# Calculated product of resistivity and mean free path, volume per atom and density for crystals that contain zirconium

We calculated product of resistivity and mean free path, volume per atom and density for 13 crystals that contain zirconium. The runs used PBE in Quantum ESPRESSO. Results are in the table. The mean atomic mass is not a calculated result. It follows from the formula.

<table>
<tr><th>crystal</th><th>structure</th><th>resistivity × mean free path (×10⁻¹⁶ Ω m²)</th><th>volume per atom (Å³)</th><th>mean atomic mass (u)</th><th>density (g/cm³)</th></tr>
<tr><td>Zr3Hf</td><td>Cu3Au type</td><td>6.29</td><td>23.0</td><td>113.0</td><td>8.2</td></tr>
<tr><td>ZrTiN2</td><td>P4/mmm</td><td>6.51</td><td>11.0</td><td>41.8</td><td>6.3</td></tr>
<tr><td>Zr2TiN3</td><td>Immm</td><td>7.12</td><td>11.4</td><td>45.4</td><td>6.6</td></tr>
<tr><td>ZrB</td><td>rock salt</td><td>7.28</td><td>14.7</td><td>51.0</td><td>5.7</td></tr>
<tr><td>ZrV</td><td>CsCl type</td><td>7.57</td><td>18.7</td><td>71.1</td><td>6.3</td></tr>
<tr><td>ZrAl</td><td>P4/mmm</td><td>9.76</td><td>19.3</td><td>59.1</td><td>5.1</td></tr>
<tr><td>ZrHg3</td><td>Cu3Au type</td><td>11.25</td><td>22.0</td><td>173.2</td><td>13.1</td></tr>
<tr><td>ZrTi</td><td>C2/m</td><td>12.10</td><td>20.4</td><td>69.5</td><td>5.7</td></tr>
<tr><td>ZrHf</td><td>C2/m</td><td>14.24</td><td>23.0</td><td>134.9</td><td>9.7</td></tr>
<tr><td>Zr3Al</td><td>Cu3Au type</td><td>15.05</td><td>21.0</td><td>75.2</td><td>5.9</td></tr>
<tr><td>ZrTiB4</td><td>Immm</td><td>22.58</td><td>9.5</td><td>30.4</td><td>5.3</td></tr>
<tr><td>ZrC</td><td>rock salt</td><td>31.73</td><td>13.0</td><td>51.6</td><td>6.6</td></tr>
<tr><td>ZrHfGe2</td><td>P4/mmm</td><td>37.44</td><td>20.3</td><td>103.7</td><td>8.5</td></tr>
</table>

No clear link between the mean atomic mass and the product of resistivity and mean free path appears in these results. Compare ZrB and ZrC. Mean atomic mass: 51.0 u and 51.6 u, almost equal. Product of resistivity and mean free path: 7.28 ×10⁻¹⁶ Ω m² and 31.73 ×10⁻¹⁶ Ω m², clearly apart.